**Table of work function and net spin moment per atom for films with (001) faces**

For 17 films with (001) faces, the work function and net spin moment per atom given below were calculated with r2SCAN using VASP 6.6.1. Structural relaxation preceded the calculations and was done with PBEsol.

<table>
<tr><th>crystal</th><th>crystal structure</th><th>film</th><th>work function (eV)</th><th>net moment per atom (μB)</th></tr>
<tr><td>CoPt(001)</td><td>P2/m</td><td>6.5 Å</td><td>5.277</td><td>1.193</td></tr>
<tr><td>FeCo(001)</td><td>Cmme</td><td>7.9 Å</td><td>5.028</td><td>2.354</td></tr>
<tr><td>FeB(001)</td><td>Cmcm</td><td>5.9 Å</td><td>4.980</td><td>0.894</td></tr>
<tr><td>CrF2(001)</td><td>P2_1/c</td><td>4.7 Å</td><td>4.946</td><td>1.333</td></tr>
<tr><td>TiAu2(001)</td><td>I4/mmm</td><td>4.2 Å</td><td>4.829</td><td>0.526</td></tr>
<tr><td>Fe2CoNi(001)</td><td>Cmcm</td><td>4.0 Å</td><td>4.828</td><td>2.124</td></tr>
<tr><td>Fe2CoPt(001)</td><td>Cmcm</td><td>4.1 Å</td><td>4.814</td><td>2.189</td></tr>
<tr><td>CoCu5(001)</td><td>P2/m</td><td>6.2 Å</td><td>4.756</td><td>0.309</td></tr>
<tr><td>Co2Ni2CuPt(001)</td><td>–</td><td>10 Å, Cu at the surface</td><td>4.704</td><td>0.933</td></tr>
<tr><td>MnAu2(001)</td><td>I4/mmm</td><td>13.0 Å</td><td>4.691</td><td>1.472</td></tr>
<tr><td>MnCo(001)</td><td>–</td><td>8 Å, Mn at the surface</td><td>4.595</td><td>2.734</td></tr>
<tr><td>CoPd(001)</td><td>C2/m</td><td>8.7 Å</td><td>4.572</td><td>1.193</td></tr>
<tr><td>Co4Ni(001)</td><td>Immm</td><td>12.2 Å</td><td>4.331</td><td>1.594</td></tr>
<tr><td>NiCu(001)</td><td>–</td><td>8 Å, Cu at the surface</td><td>4.327</td><td>0.191</td></tr>
<tr><td>CrSb2(001)</td><td>Pnnm</td><td>4.7 Å</td><td>4.186</td><td>1.136</td></tr>
<tr><td>FeNi(001)</td><td>C2/m</td><td>8.5 Å</td><td>4.122</td><td>1.812</td></tr>
<tr><td>Ti2CrN3(001)</td><td>Immm</td><td>4.4 Å</td><td>3.381</td><td>0.421</td></tr>
</table>

The table shows no clear relation between work function and net spin moment per atom. Among these crystals the work function is largest for CoPt(001) (5.277 eV) and smallest for Ti2CrN3(001) (3.381 eV). The work function of TiAu2(001) (4.829 eV) is close to that of Fe2CoNi(001) (4.828 eV), while the net spin moment per atom is 0.526 μB and 2.124 μB respectively. Crystals that contain chromium, 3 in number, average a work function of 4.171 eV, the others 4.704 eV.